Calculated volume per atom and density of crystals that contain gallium

For 13 crystals that contain gallium, the table gives volume per atom and density. The values come from PBE calculations run in VASP. Only the mean atomic mass is not calculated. It is fixed by the formula.

```
crystal	volume per atom (Å³)	density (g/cm³)	mean atomic mass (u)
Ga3As2 (P-3m1)	22.1	5.38	71.80
Ga3S (Cu3Au type)	20.0	5.01	60.31
GaSe4 (P4_2/mcm)	29.2	4.38	77.12
Sc2GaSbAs2 (I4/mmm)	25.7	4.64	71.87
GaSb2 (rutile)	29.6	5.87	104.41
Zn2Ga2O3 (P-6m2)	14.3	5.26	45.46
Ga3S2 (R-3m)	19.7	4.61	54.66
Ga3N4 (I4/mmm)	10.8	5.83	37.89
GaReSi (P4/nmm)	14.0	11.26	94.67
GaSb (P4/mmm)	25.1	6.33	95.74
GaN (zinc blende)	11.8	5.91	41.87
GaBiTe2Se (P3m1)	30.1	6.75	122.57
GaCo (P6/mmm)	14.5	7.37	64.33
```

The volume per atom is largest for GaBiTe2Se and smallest for Ga3N4, at 30.1 Å³ and 10.8 Å³ respectively. Crystals with a higher mean atomic mass mostly have a larger volume per atom as well. The trend does not hold for GaReSi and Ga3S. Although the mean atomic mass of GaReSi is higher (94.67 u versus 60.31 u), its volume per atom is smaller (14.0 Å³ versus 20.0 Å³). The mean atomic mass barely separates GaReSi (94.67 u) from GaSb (95.74 u), whereas the volume per atom does: 14.0 Å³ against 25.1 Å³. Averaged over the 3 crystals that contain antimony, the volume per atom is 26.8 Å³. The remaining crystals average 18.6 Å³.